## Computed Poisson's ratio, Debye temperature and elastic constant C13 of crystals that contain gallium

Below are the Poisson's ratio, Debye temperature and elastic constant C13 of 12 crystals that contain gallium, all calculated with PET-OMAD-S using UPET 0.3.1.

```json
[
  {"crystal": "GaBi (wurtzite)", "Poisson's ratio": 0.307, "elastic Debye temperature (K)": 161.10, "C13 (GPa)": 20.8},
  {"crystal": "Ga2CdTe4 (I-4)", "Poisson's ratio": 0.248, "elastic Debye temperature (K)": 183.62, "C13 (GPa)": 24.0},
  {"crystal": "ZnGa2Te4 (I-4)", "Poisson's ratio": 0.240, "elastic Debye temperature (K)": 202.40, "C13 (GPa)": 25.1},
  {"crystal": "Ga2In5As7 (R3m)", "Poisson's ratio": 0.289, "elastic Debye temperature (K)": 243.62, "C13 (GPa)": 31.1},
  {"crystal": "GaPt3 (I4/mcm)", "Poisson's ratio": 0.368, "elastic Debye temperature (K)": 255.41, "C13 (GPa)": 188.9},
  {"crystal": "Ga2InAs3 (P3m1)", "Poisson's ratio": 0.280, "elastic Debye temperature (K)": 271.35, "C13 (GPa)": 32.0},
  {"crystal": "GaInS3 (R3c)", "Poisson's ratio": 0.353, "elastic Debye temperature (K)": 290.49, "C13 (GPa)": 46.9},
  {"crystal": "Ga3InB2As6 (P3m1)", "Poisson's ratio": 0.271, "elastic Debye temperature (K)": 329.73, "C13 (GPa)": 37.4},
  {"crystal": "Ti2GaCu (P4/mmm)", "Poisson's ratio": 0.337, "elastic Debye temperature (K)": 351.19, "C13 (GPa)": 106.0},
  {"crystal": "GaP (wurtzite)", "Poisson's ratio": 0.259, "elastic Debye temperature (K)": 397.52, "C13 (GPa)": 34.9},
  {"crystal": "ScAlGa2N4 (P3m1)", "Poisson's ratio": 0.303, "elastic Debye temperature (K)": 596.29, "C13 (GPa)": 103.5},
  {"crystal": "Sc4GaN5 (I4/mmm)", "Poisson's ratio": 0.187, "elastic Debye temperature (K)": 831.56, "C13 (GPa)": 111.5}
]
```

The highest elastic constant C13 in the table belongs to GaPt3 (188.9 GPa), the lowest to GaBi (20.8 GPa). Crystals with a higher Debye temperature mostly have a higher elastic constant C13 as well. The tendency does not hold for GaP and GaPt3. With 397.52 K against 255.41 K, GaP has the higher Debye temperature, but its elastic constant C13, 34.9 GPa, is lower than that of GaPt3, 188.9 GPa.